### Outward shift of the neighbours, maximum shift of a host atom and density of states near the Fermi level calculated for point defects in crystals that contain tin

We calculated the outward shift of the neighbours, maximum shift of a host atom and density of states near the Fermi level of 7 point defects in crystals that contain tin with GFN1-xTB in tblite. The results are collected in the table.

```
crystal     crystal structure                                                       defect  mean outward shift of neighbours (Å)  max. shift of a host atom (Å)  DOS within 0.4 eV of the Fermi level (states/eV per atom)
Si2Ge7Sn                  R3m  Ge-on-Si antisite (next to 3 Ge and 1 Sn), cell of 40 atoms                                 0.025                            0.0                                                        0.1
Si3Ge2SnC2               P3m1            Si-on-Ge antisite (3-fold site), cell of 32 atoms                                -0.007                            0.1                                                        0.1
Ge9Sn                     R3m                   Ge vacancy (site 8 of 9), cell of 29 atoms                                -0.073                            0.1                                                        0.3
Ge7Sn                   P-43m                  Ge vacancy (next to 4 Ge), cell of 31 atoms                                -0.115                            0.1                                                        0.3
Si5GeSnC5                P3m1                   Si vacancy (site 3 of 5), cell of 35 atoms                                 0.344                            0.4                                                        0.2
Si4Ge4SnC                  Cm                   Ge vacancy (site 1 of 4), cell of 29 atoms                                -0.551                            0.9                                                        0.3
Si4Ge3Sn                 P3m1         Si vacancy (next to 1 Ge and 3 Si), cell of 31 atoms                                -0.585                            2.4                                                        0.3
```

Among these crystals, the outward shift of the neighbours is largest for the Si vacancy in Si5GeSnC5, at 0.344 Å, and smallest for the Si vacancy in Si4Ge3Sn, at -0.585 Å. The outward shift of the neighbours and the density of states near the Fermi level tend to run in opposite directions: a larger outward shift of the neighbours usually comes with a lower density of states near the Fermi level. The tendency fails for the Si vacancy in Si5GeSnC5 and the Si-on-Ge antisite in Si3Ge2SnC2. Although the Si vacancy in Si5GeSnC5 has the larger outward shift of the neighbours, 0.344 Å against -0.007 Å, its density of states near the Fermi level of 0.2 states/eV per atom is higher than the 0.1 states/eV per atom of the Si-on-Ge antisite in Si3Ge2SnC2.